Below are the calculated density and volume per atom of 12 crystals that contain antimony. The calculations used PBE as implemented in VASP 6.6.1. The mean atomic mass depends only on the formula of a crystal and is therefore not part of the calculated results.

```
crystal	structure	mean atomic mass (u)	density (g/cm³)	volume per atom (Å³)
InSb3	ReO3 type	120.03	4.2	47.86
InSb2As3	Fd-3m	97.18	4.4	36.58
Ge2Sb2S	P4/mmm	84.17	4.4	31.92
Ge2Sb2Te	Cmc2_1	103.28	5.4	31.59
Na4TmSb	F-43m	63.77	3.6	29.06
PbSb3	Cu3Au type	143.12	8.2	29.00
Sb8H	Pm-3m	108.34	6.7	26.72
ReSb2	CdI2 type	143.24	8.9	26.69
Ge2Sb2Te	P4/mbm	103.28	7.0	24.64
PtSb3	Cu3Au type	140.09	9.9	23.58
BeSb	WC type	65.39	5.5	19.84
MnSb	NiAs type	88.35	8.3	17.62
```

In volume per atom, the table spans from MnSb, at 17.62 Å³, up to InSb3, at 47.86 Å³. Crystals with a larger volume per atom tend to have a lower density, though not in every case. The comparison of PbSb3 with BeSb runs against the tendency: the volume per atom of PbSb3 is larger (29.00 Å³ against 19.84 Å³), whereas its density is higher (8.2 g/cm³ against 5.5 g/cm³). Density equals mean atomic mass over volume per atom. For PbSb3 the volume per atom is larger than for BeSb, but the mean atomic mass is also larger, 143.12 u compared with 65.39 u, and this is what makes PbSb3 the denser crystal. Here, too, the tendency does not hold. For InSb2As3, the volume per atom is larger than for Na4TmSb (36.58 Å³ and 29.06 Å³), whereas the density is higher (4.4 g/cm³ and 3.6 g/cm³). The atoms in InSb2As3 are heavier on average than those in Na4TmSb, with a mean atomic mass of 97.18 u against 63.77 u. Since density is this mass divided by the volume per atom, the heavier atoms make InSb2As3 the denser of the two despite its larger volume per atom.